## Band gaps for a set of crystals that contain potassium

This table gives calculated values of the band gaps for 8 crystals that contain potassium. The calculations used LDA as implemented in FLEUR. The crystal structures had been relaxed with PBE before these calculations. The mean atomic mass in the table is not a result of the calculations but follows directly from the chemical formula.

| crystal | mean atomic mass (u) | band gap (eV) |
|---|---|---|
| KCuH3 (I4/mcm) | 21.1 | 0.00 |
| KCl (rock salt) | 37.3 | 4.61 |
| K3As (P6_3/mmc) | 48.1 | 0.00 |
| K3Sb (P6_3/mmc) | 59.8 | 0.26 |
| KFe2As2 (I4/mmm) | 60.1 | 0.00 |
| KLiCu2Te2 (P-3m1) | 71.4 | 0.64 |
| K3Bi (P6_3/mmc) | 81.6 | 0.00 |
| KLuTeS (R3m) | 93.4 | 1.13 |

There is no obvious connection here between the band gap and the mean atomic mass. No steady trend in band gap appears in K3As 0.00 eV, K3Sb 0.26 eV, K3Bi 0.00 eV, even though only one element moves down its group.